### Transverse speed of sound and longitudinal speed of sound across crystals of space group P31m

This table holds calculated values of the transverse speed of sound and longitudinal speed of sound for 10 crystals of space group P31m. The calculations were done in MACE 0.3.16 at the MACE-MPA-0 level. The mean atomic mass follows from the formula and does not depend on the calculations.

| crystal | mean atomic mass (u) | transverse speed of sound (km/s) | longitudinal speed of sound (km/s) |
|---|---|---|---|
| Mg3Si2GeSb6 | 77.7 | 1.26 | 3.35 |
| Mg3Si2GeAs6 | 54.3 | 1.93 | 4.15 |
| In6As5N | 89.8 | 2.06 | 4.02 |
| Eu3Zn6AsP5 | 71.9 | 2.45 | 4.35 |
| Mg3Si2GeP6 | 32.3 | 2.55 | 5.52 |
| AlIn5N6 | 57.1 | 3.05 | 5.66 |
| Al6As3PN2 | 37.1 | 3.17 | 6.36 |
| Sc3Al3Ga5BN12 | 31.0 | 3.50 | 7.15 |
| Mg3Si2GeN6 | 23.8 | 3.62 | 7.41 |
| Mg3Si2GeP3N3 | 28.1 | 3.75 | 7.22 |

The highest longitudinal speed of sound in the table belongs to Mg3Si2GeN6 (7.41 km/s). The lowest longitudinal speed of sound belongs to Mg3Si2GeSb6 (3.35 km/s). There is a general tendency for the transverse speed of sound to be higher in crystals whose longitudinal speed of sound is higher. Compare Mg3Si2GeAs6 with In6As5N. Although the longitudinal speed of sound of Mg3Si2GeAs6 (4.15 km/s) is higher than that of In6As5N (4.02 km/s), the transverse speed of sound of Mg3Si2GeAs6 (1.93 km/s) is lower than that of In6As5N (2.06 km/s).